Electron affinity and minimum direct gap of films with (11-20) faces

Below you'll find the electron affinity and minimum direct gap of 14 films with (11-20) faces. Everything was calculated in VASP 6.6.1 at the PBE level.

```
crystal             crystal structure                    film  electron affinity (eV)  minimum direct gap (eV)
MgBe3O4(11-20)                   P3m1                   5.7 Å                   2.100                      4.1
Zn3Cd2S5(11-20)                   R3m                   4.0 Å                   3.639                      2.5
GaP(11-20)                          –   8 Å, P at the surface                   3.799                      2.0
AlAs(11-20)                  wurtzite                  16.2 Å                   3.787                      1.7
NaAuTe(11-20)                P6_3/mmc                   7.1 Å                   3.605                      1.4
GaAs(11-20)                  wurtzite                   6.1 Å                   4.403                      1.4
Zn2Cd2Te3Se(11-20)                R3m                  11.1 Å                   4.050                      1.3
Al4SbAs3(11-20)                   R3m                   8.3 Å                   4.173                      1.2
InAs(11-20)                  wurtzite                   6.5 Å                   4.131                      1.1
HgCdTe2(11-20)                      –  7 Å, Te at the surface                   4.109                      1.0
CaGaGeH(11-20)                   P3m1                   8.3 Å                   3.498                      0.8
Ga3In2As5(11-20)                  R3m                   6.3 Å                   4.519                      0.7
InBPN(11-20)                     P3m1                   5.1 Å                   4.572                      0.6
MgSnN2(11-20)                    P3m1                   6.9 Å                   4.718                      0.4
```

- Crystals with a larger minimum direct gap mostly have a smaller electron affinity.
- GaAs(11-20) and CaGaGeH(11-20) don't follow the trend. The minimum direct gap of GaAs(11-20) is 1.4 eV, that of CaGaGeH(11-20) 0.8 eV, yet GaAs(11-20) has the larger electron affinity: 4.403 eV against 3.498 eV.
- The largest minimum direct gap in the table belongs to MgBe3O4(11-20), at 4.1 eV, and the smallest to MgSnN2(11-20), at 0.4 eV.